We calculated the minimum direct gaps of 12 crystals that contain germanium with TASK, using GPAW, and collected the results in this table. The crystal structures were relaxed with PBEsol before these calculations. No calculation is needed for the mean atomic mass, since the formula fixes it.

| crystal | structure | mean atomic mass (u) | minimum direct gap (eV) |
|---|---|---|---|
| Zn2GeSnO6 | R3 | 41.81 | 2.795 |
| Si2Ge3Sn | Imm2 | 65.46 | 1.208 |
| GePb2Te3 | P3m1 | 144.97 | 0.900 |
| GeSiO3 | cubic perovskite | 29.74 | 3.348 |
| SiGe | P6_3/mmc | 50.36 | 1.465 |
| Ge2Bi2Te3Se2 | Cm | 122.66 | 0.586 |
| Mg2SiGeN4 | I-4 | 25.67 | 5.029 |
| ZrGeO4 | I-4m2 | 37.98 | 4.661 |
| Si3Ge | P-6m2 | 39.22 | 1.493 |
| BaGeO3 | Amm2 | 51.59 | 2.544 |
| GeSnO3 | cubic perovskite | 47.87 | 3.276 |
| CdGeAs2 | I-42d | 83.72 | 0.547 |

The minimum direct gap ranges from 0.547 eV for CdGeAs2 up to 5.029 eV for Mg2SiGeN4. There is a general tendency here: the minimum direct gap is mostly smaller where the mean atomic mass is higher. GePb2Te3 doesn't follow this tendency: its mean atomic mass is higher than that of CdGeAs2 (144.97 u against 83.72 u), yet its minimum direct gap is larger (0.900 eV against 0.547 eV). GeSnO3 and Si3Ge also go against the trend. GeSnO3 has the higher mean atomic mass (47.87 u against 39.22 u), yet its minimum direct gap is larger (3.276 eV against 1.493 eV). On average, the minimum direct gap is 3.325 eV for the 5 crystals that contain oxygen and 1.604 eV for the rest.